Calculated density of states near the Fermi level and formation energy are given here for 13 crystals of three elements. The method is PBE, and the program is Quantum ESPRESSO. The column of mean atomic mass needs no calculation. The formula fixes it.

| crystal | DOS within 0.2 eV of the Fermi level (states/eV per atom) | formation energy (eV/atom) | mean atomic mass (u) |
|---|---|---|---|
| HfTi3N4 (P4/mmm) | 0.4 | -1.7156 | 47 |
| Mg2InN (Cmcm) | 0.2 | -0.4374 | 44 |
| CoNiCu (P3m1) | 1.1 | 0.0595 | 60 |
| Nb4CN2 (I4/mmm) | 0.5 | -0.8876 | 59 |
| Al4NiPt (I422) | 0.4 | -0.5700 | 60 |
| BaPd2As2 (I4/mmm) | 0.5 | -0.7420 | 100 |
| PdIrSi (P-62m) | 0.6 | -0.5309 | 109 |
| WSiGe (C2/m) | 0.2 | -0.1130 | 95 |
| TiVSi2 (Cmmm) | 0.7 | -0.4059 | 39 |
| Ir4Si3Ge (Pm) | 0.5 | -0.5749 | 116 |
| SrHgN (P4_2/mmc) | 0.3 | -0.0724 | 101 |
| SiGe3Sn6 (R3m) | 0.1 | 0.0983 | 96 |
| Pd6Si2Ge (P-62m) | 0.2 | -0.6079 | 85 |

In this table the density of states near the Fermi level and the formation energy show no clear relation.